For 6 crystals with the wurtzite structure, the elastic constant C33 and lattice parameter c given below were computed with CP2K 2026.2 at the PBE+D4 level.

```json
[
  {"crystal": "CdSe", "C33 (GPa)": 79.21, "c (Å)": 7.099},
  {"crystal": "CuI", "C33 (GPa)": 83.15, "c (Å)": 7.022},
  {"crystal": "InP", "C33 (GPa)": 127.79, "c (Å)": 6.849},
  {"crystal": "CuCl", "C33 (GPa)": 87.09, "c (Å)": 6.269},
  {"crystal": "AlP", "C33 (GPa)": 179.26, "c (Å)": 6.324},
  {"crystal": "BP", "C33 (GPa)": 478.29, "c (Å)": 5.246}
]
```

Of all entries, BP shows the highest elastic constant C33, 478.29 GPa, whereas the elastic constant C33 of CdSe, 79.21 GPa, is the lowest. In general, the elastic constant C33 is lower where the lattice parameter c is larger, although the relation is not strict. A counterexample is given by InP and CuCl. With a lattice parameter c of 6.849 Å, InP exceeds CuCl (6.269 Å) in this respect, but its elastic constant C33, 127.79 GPa, is higher than the 87.09 GPa found for CuCl. Averaged over the 3 crystals that contain phosphorus, the elastic constant C33 is 261.78 GPa. The other crystals average 83.15 GPa.